**Table of mean nearest-neighbour distance, minimum optical phonon frequency and maximum zone-centre phonon frequency without LO shift, crystals that contain selenium**

This table holds mean nearest-neighbour distance, minimum optical phonon frequency and maximum zone-centre phonon frequency without LO shift for 12 crystals that contain selenium, all calculated in the unnamed code at the PBE+D3(BJ) level.

```
crystal            mean nearest-neighbour distance (Å)  min. optical phonon at Γ (cm⁻¹)  max. phonon at Γ, no LO shift (cm⁻¹)
TaMoSe2S2 (P-6m2)                               2.4957                               25                                   390
Ge2SeS3 (P3m1)                                  2.4468                               31                                   388
Re2Se3S (P-6m2)                                 2.4831                               17                                   360
TaSeS (P3m1)                                    2.5095                              154                                   357
Ga2SeS (P-3m1)                                  2.4078                               20                                   335
MoTeSe (R3m)                                    2.5955                              139                                   318
ZrHf2Se5S (P3m1)                                2.6457                               20                                   314
Lu2SeS2 (P-3m1)                                 2.5501                              -39                                   293
Hf2TiSe6 (P-3m1)                                2.6295                               22                                   279
NaGaTeSe (P-6m2)                                2.6478                              -34                                   243
Bi2SeS2 (P-3m1)                                 2.6917                              -63                                   215
BiSbSe3 (R3m)                                   2.8645                               49                                   193
```

Maximum zone-centre phonon frequency without LO shift and mean nearest-neighbour distance tend to move in opposite directions: where maximum zone-centre phonon frequency without LO shift is higher, mean nearest-neighbour distance is usually smaller. An exception: TaMoSe2S2 has a higher maximum zone-centre phonon frequency without LO shift than Ga2SeS (390 cm⁻¹, 335 cm⁻¹), while its mean nearest-neighbour distance of 2.4957 Å is larger than the 2.4078 Å of Ga2SeS. BiSbSe3 has the largest mean nearest-neighbour distance, 2.8645 Å. Ga2SeS has the smallest, 2.4078 Å. A minus sign in the phonon frequency column denotes an imaginary frequency, which indicates that the structure is not stable in its current form.